Below are the work function and density of states near the Fermi level of 20 films with (110) faces. All values were calculated with r2SCAN+rVV10, using VASP. The crystal structures had been relaxed with PBEsol beforehand.

| crystal | crystal structure | film | work function (eV) | DOS within 0.2 eV of the Fermi level (states/eV per atom) |
|---|---|---|---|---|
| SrCd(110) | – | 11 Å, Sr at the surface | 2.954 | 0.89 |
| NbO(110) | – | 10 Å, Nb at the surface | 3.153 | 0.55 |
| SrLaCd2(110) | – | 11 Å, La at the surface | 3.221 | 0.75 |
| HfTaC2(110) | P4/mmm | 11.3 Å | 3.437 | 0.29 |
| TaNb4O5(110) | – | 10 Å, Ta at the surface | 3.457 | 0.52 |
| NaBi(110) | P4/mmm | 12.0 Å | 3.649 | 0.51 |
| Ta3Mo3N4(110) | P4mm | 6.4 Å | 3.674 | 0.55 |
| Al5Ni2(110) | C2/m | 10.6 Å | 4.189 | 0.42 |
| MgNi(110) | CsCl type | 6.4 Å | 4.219 | 0.49 |
| TaC(110) | rock salt | 6.3 Å | 4.236 | 0.36 |
| GaBi(110) | zinc blende | 6.7 Å | 4.340 | 0.13 |
| ZrTiSi2Ge2(110) | F222 | 4.3 Å | 4.354 | 0.45 |
| TiAlCoCu(110) | P4mm | 4.0 Å | 4.416 | 0.78 |
| W6C5(110) | C2/m | 8.7 Å | 4.428 | 0.33 |
| Al3Ga5Au5Sn2(110) | – | 11 Å, Sn at the surface | 4.441 | 0.34 |
| Zn2AgAu(110) | Heusler | 4.4 Å | 4.497 | 0.53 |
| FeNi(110) | P4/mmm | 7.0 Å | 4.681 | 0.93 |
| ReMoTe2S2(110) | Imm2 | 5.0 Å | 4.806 | 0.48 |
| Al4Ni3Pt(110) | P4/mmm | 10.2 Å | 4.909 | 0.41 |
| AlCo(110) | – | 10 Å, Al at the surface | 4.999 | 0.54 |

Sorting by the density of states near the Fermi level does not give any clear pattern in the work function. Highest value of density of states near the Fermi level: FeNi(110), 0.93 states/eV per atom. Lowest value: GaBi(110), 0.13 states/eV per atom. Mean density of states near the Fermi level: 0.33 states/eV per atom for the 3 crystals that contain carbon, 0.55 states/eV per atom for the rest.